Crystals of two elements and their density, mean nearest-neighbour distance and maximum atomic spin moment

For this table we took 8 crystals of two elements and ran PBEsol calculations in GPAW 26.7.0 to get their density, mean nearest-neighbour distance and maximum atomic spin moment. The mean atomic mass was simply worked out from each formula and was not part of the calculated results.

```
crystal   structure  density (g/cm³)  mean atomic mass (u)  mean nearest-neighbour distance (Å)  max. spin moment of an atom (μB)
CaNi5        P6/mmm            6.995                    56                                2.462                              0.50
CoCu         P4/mmm            9.252                    61                                2.436                              1.63
CoNi      CsCl type            9.197                    59                                2.398                              1.67
Fe7Co         Im-3m            8.457                    56                                2.430                              2.37
CrSn2        P6_222            8.181                    96                                2.888                              2.50
FeCu3    Cu3Au type            8.813                    62                                2.542                              2.53
FeSe           R-3m            7.191                    67                                2.520                              2.74
FeAg         P4/mmm            9.514                    82                                2.677                              2.76
```

As a tendency rather than a strict rule, the crystals with the larger mean nearest-neighbour distances also had the higher mean atomic masses. One exception was CaNi5 against CoNi. CaNi5 had the larger mean nearest-neighbour distance (2.462 Å against 2.398 Å), yet its mean atomic mass was lower, 56 u against 59 u. Of all the crystals, CrSn2 had the largest mean nearest-neighbour distance, 2.888 Å, and CoNi had the smallest mean nearest-neighbour distance, 2.398 Å.